### Computed formation energy and mean nearest-neighbour distance of crystals of space group C2/m that contain carbon

r2SCAN calculations in VASP gave the formation energy and mean nearest-neighbour distance listed here for 16 crystals of space group C2/m that contain carbon.

| crystal | formation energy (eV/atom) | mean nearest-neighbour distance (Å) |
|---|---|---|
| Zr6CN5 | -1.865 | 2.284 |
| Zr2Hf2CN3 | -1.825 | 2.271 |
| Hf8C3N3 | -1.350 | 2.234 |
| Nb8CN7 | -1.274 | 2.203 |
| Hf6TaNbC8 | -1.086 | 2.282 |
| HfTi3C4 | -1.042 | 2.174 |
| Hf4Ta2NbC7 | -1.021 | 2.259 |
| Ti2Ta3C5 | -0.919 | 2.186 |
| LuCN | -0.756 | 1.685 |
| Zr2NbWC4 | -0.723 | 2.244 |
| LaCN | -0.699 | 1.752 |
| Ti2WMoC4 | -0.570 | 2.164 |
| Nb4V2C3 | -0.558 | 2.121 |
| ZrHfW2C4 | -0.556 | 2.218 |
| ZrAl5C6 | 0.232 | 2.122 |
| GeSiC2 | 0.509 | 1.773 |

On the whole, a larger mean nearest-neighbour distance went with a lower formation energy in this table. Against this tendency, ZrHfW2C4 had a larger mean nearest-neighbour distance than LuCN (2.218 Å and 1.685 Å) but a higher formation energy (-0.556 eV/atom and -0.756 eV/atom). In formation energy, the table spanned -1.865 eV/atom (Zr6CN5) to 0.509 eV/atom (GeSiC2). A similar mean nearest-neighbour distance (1.752 Å for LaCN, 1.773 Å for GeSiC2) did not mean a similar formation energy, which came out as -0.699 eV/atom and 0.509 eV/atom.